Data for hydrogen interstitials: calculated maximum gap near the Fermi level and defect formation energy

Listed here are 9 hydrogen interstitials with their maximum gap near the Fermi level and defect formation energy. These are calculated values, obtained with PBE in the unnamed code, not measurements.

| crystal | crystal structure | defect | max. gap near the Fermi level (eV) | defect formation energy (eV) |
|---|---|---|---|---|
| SnS2 | I-42d | H interstitial, cell of 31 atoms | 1.382 | 0.9 |
| ZrHfTi2O8 | P2 | H interstitial, cell of 37 atoms | 2.982 | 0.9 |
| SiGe4SnN8 | R3m | H interstitial, cell of 29 atoms | 1.281 | 1.4 |
| Ag4Br3Cl | Pm-3m | H interstitial, cell of 33 atoms | 1.038 | 1.4 |
| AlGaIn2N4 | Pm | H interstitial, cell of 33 atoms | 0.781 | 1.4 |
| InBO3 | R-3c | H interstitial, cell of 41 atoms | 2.517 | 1.7 |
| Si5GeC4 | I-4 | H interstitial, cell of 41 atoms | 0.600 | 1.7 |
| CsHgF3 | P4/mmm | H interstitial, +2% biaxial strain in the (001) plane, cell of 31 atoms | 0.668 | 2.6 |
| ZrHf3O8 | I-42m | H interstitial, cell of 25 atoms | 3.818 | 2.8 |

Knowing the maximum gap near the Fermi level of a crystal here tells one little about its defect formation energy. Averaged over the 3 crystals that contain oxygen, the maximum gap near the Fermi level is 3.106 eV, compared with 0.958 eV for the rest. Of the crystals listed, the H interstitial in ZrHf3O8 has the largest maximum gap near the Fermi level, at 3.818 eV, and the H interstitial in Si5GeC4 has the smallest maximum gap near the Fermi level, at 0.600 eV.